Calculations with r2SCAN in VASP provided the density, density of states near the Fermi level and formation energy of the 9 crystals that contain silver collected in the following table.

| crystal | density (g/cm³) | DOS within 0.2 eV of the Fermi level (states/eV per atom) | formation energy (eV/atom) |
|---|---|---|---|
| Mg3Ag2P2Te (P4/mmm) | 4.99 | 0.40 | -0.3612 |
| Ti3Ag (Cu3Au type) | 6.14 | 1.71 | 0.1155 |
| SrAg2Ge2 (I4/mmm) | 6.93 | 0.29 | -0.3653 |
| Ag2PbPBr (Cmmm) | 7.00 | 0.29 | 0.0200 |
| LiAg2Ge (Heusler) | 7.63 | 0.23 | -0.1266 |
| InAgSn (P3m1) | 8.04 | 0.36 | 0.0869 |
| InAg (Pm) | 8.82 | 0.29 | -0.0060 |
| Cu2AgSn (F-43m) | 9.24 | 0.21 | 0.1687 |
| Ag5Au4 (I4/mmm) | 14.07 | 0.26 | -0.0655 |

The highest density in the table belongs to Ag5Au4, with 14.07 g/cm³. The lowest density is that of Mg3Ag2P2Te, with 4.99 g/cm³. As a rule, though with some deviations, the crystals whose density is higher are those whose density of states near the Fermi level is lower. InAgSn and SrAg2Ge2 do not follow the tendency. The density is 8.04 g/cm³ for InAgSn and 6.93 g/cm³ for SrAg2Ge2, so higher for InAgSn, while the density of states near the Fermi level of InAgSn (0.36 states/eV per atom) is higher than that of SrAg2Ge2 (0.29 states/eV per atom).